Comparing formation energy and minimum direct gap in crystals of two elements

We calculated the formation energy and minimum direct gap of 16 crystals of two elements with SCAN, using VASP 6.6.1. The results are shown in the table below. The mean atomic mass is given for reference. It follows from the formula and is not something the calculations produce.

```
crystal    structure  mean atomic mass (u)  formation energy (eV/atom)  minimum direct gap (eV)
BaO2          I4/mmm                 56.44                      -2.183                      2.8
LaCl3          Fm-3m                 61.31                      -2.456                      3.0
SiC3           P-4m2                 16.03                       0.399                      2.3
AlAs            Pa-3                 50.95                      -0.428                      0.7
MgS        rock salt                 28.18                      -1.695                      4.7
AgCl       rock salt                 71.66                      -0.591                      3.5
SiGe          Pmc2_1                 50.36                       0.022                      0.8
AlP      zinc blende                 28.98                      -0.751                      3.9
MoSi2         P6_222                 50.71                      -0.420                      0.7
CdSe     zinc blende                 95.69                      -0.694                      0.9
MgSe        wurtzite                 51.64                      -1.449                      3.4
PbTe       NiAs type                167.40                      -0.368                      0.3
TlCl       rock salt                119.91                      -1.113                      2.6
SiO2        fluorite                 20.03                      -1.770                      2.6
PtSe        P4_2/mmc                137.03                      -0.398                      0.4
AlN        rock salt                 20.49                      -1.550                      6.6
```

There is a tendency in the table: where the minimum direct gap is larger, the formation energy is usually lower. It is a tendency, not a strict law, so some crystals may not follow it. AlP does not follow this pattern. Its minimum direct gap of 3.9 eV is larger than the 2.6 eV of SiO2, yet its formation energy, -0.751 eV/atom, is higher than that of SiO2 (-1.770 eV/atom). The crystal with the highest formation energy is SiC3 (0.399 eV/atom), and the one with the lowest formation energy is LaCl3 (-2.456 eV/atom).